## Crystals that contain sulfur and their computed density and volume per atom

We calculated density and volume per atom for 17 crystals that contain sulfur. The method was PET-OMAD-S, and the program was UPET 0.3.1. The mean atomic mass is not a result of the calculations. It follows from the formula.

| crystal | density (g/cm³) | volume per atom (Å³) | mean atomic mass (u) |
|---|---|---|---|
| Zn3SO2 (Imm2) | 5.2 | 13.89 | 43 |
| ZrHfSi2S2 (P4mm) | 6.6 | 16.38 | 65 |
| TlNi2S2 (I4/mmm) | 7.4 | 17.29 | 77 |
| Cu3PS4 (Pc) | 4.2 | 17.31 | 44 |
| MgGeS3 (R-3) | 3.4 | 18.75 | 39 |
| Zn2SeS (P3m1) | 4.8 | 20.76 | 60 |
| Al2TeS (P4/mmm) | 4.3 | 20.85 | 53 |
| Ga2S3 (Imm2) | 3.7 | 21.27 | 47 |
| ScTlS2 (P6_3/mmc) | 5.9 | 22.15 | 78 |
| BeHg3SeS3 (R3m) | 7.1 | 23.07 | 98 |
| Zn4HgTe2S3 (R3m) | 5.7 | 23.51 | 81 |
| TiSnS4 (I-4m2) | 3.4 | 23.83 | 49 |
| Sc2GeTe2S2 (I-4m2) | 4.7 | 24.27 | 69 |
| La3BePS4 (P-43m) | 4.3 | 24.85 | 65 |
| Sn2Pb2TeSeS2 (P4/mmm) | 7.0 | 27.51 | 115 |
| Cd4Hg4TeSe4S3 (R3m) | 6.7 | 27.83 | 112 |
| Cd4Hg4Te3Se4S (R3m) | 6.8 | 30.23 | 124 |

Of all entries, Cd4Hg4Te3Se4S has the largest volume per atom (30.23 Å³). Zn3SO2 has the smallest (13.89 Å³). Sorting by the mean atomic mass roughly sorts the crystals by the volume per atom as well, in the same direction. One exception involves TlNi2S2 and TiSnS4. Of the two, TlNi2S2 has the higher mean atomic mass, 77 u to 49 u. Its volume per atom, at 17.29 Å³, is smaller than the 23.83 Å³ of TiSnS4.